## Results for films with (110) faces that contain cobalt: surface energy, density of states near the Fermi level and work function

We look at 8 films with (110) faces that contain cobalt in this table. The surface energy, density of states near the Fermi level and work function were calculated with PBEsol, using the unnamed code.

```
crystal        crystal structure    film  surface energy (J/m²)  DOS within 0.2 eV of the Fermi level (states/eV per atom)  work function (eV)
AlCo(110)              CsCl type   4.0 Å                    2.5                                                      1.505                4.79
Al2CoIr(110)             Heusler   4.1 Å                    2.4                                                      1.191                4.91
MnCo3(110)                P4/mmm   5.9 Å                    2.6                                                      1.167                4.86
MnAlCo2(110)             Heusler   6.0 Å                    2.7                                                      1.010                4.79
FeCo2Pt(110)                Pmmm   4.2 Å                    2.1                                                      0.987                5.21
Ta8Co(110)                I4/mmm  13.5 Å                    2.7                                                      0.939                4.88
Ta5CoMo4(110)             P4/mmm   9.0 Å                    2.8                                                      0.841                4.73
CoCu2(110)                I4/mmm   3.5 Å                    2.1                                                      0.725                4.83
```

Sort the crystals by the density of states near the Fermi level, and the work function shows no clear pattern. Of all crystals here, AlCo(110) has the highest density of states near the Fermi level: 1.505 states/eV per atom. CoCu2(110) has the lowest density of states near the Fermi level: 0.725 states/eV per atom.